For 16 crystals of space group Imm2, the longitudinal speed of sound and Young's modulus were calculated in Quantum ESPRESSO at the PBEsol level and are listed in the table.

```
crystal     longitudinal speed of sound (km/s)  Young's modulus (GPa)
Ga2InSb3                                  3.85                  67.19
Ga3Sb2P                                   4.57                  92.04
Al2GaSb2As                                4.70                  82.00
Al2GaP2N                                  7.41                 142.32
In2Se3                                    2.80                  33.96
AlB2P3                                    9.60                 225.93
Al2GaSb2P                                 4.99                  86.19
SiC                                      11.11                 319.42
Al3AsP2                                   7.03                 111.54
TiMoN2                                    9.56                 611.39
Al3BiAs2                                  4.68                  83.90
Al3AsPN                                   7.20                 129.58
In2Te3                                    2.70                  34.67
BaSrLi2P2                                 5.00                  81.00
In2BP3                                    5.63                 118.22
Al3SbAs2                                  5.34                  90.16
```

Sorting by longitudinal speed of sound roughly sorts by Young's modulus too: a higher longitudinal speed of sound mostly goes with a higher Young's modulus. BaSrLi2P2 and Ga3Sb2P break the pattern. BaSrLi2P2 has the higher longitudinal speed of sound, 5.00 km/s to 4.57 km/s, but its Young's modulus is lower, 81.00 GPa to 92.04 GPa. Of all entries, TiMoN2 reaches the highest Young's modulus with 611.39 GPa, while In2Se3 stays at 33.96 GPa, the lowest value listed.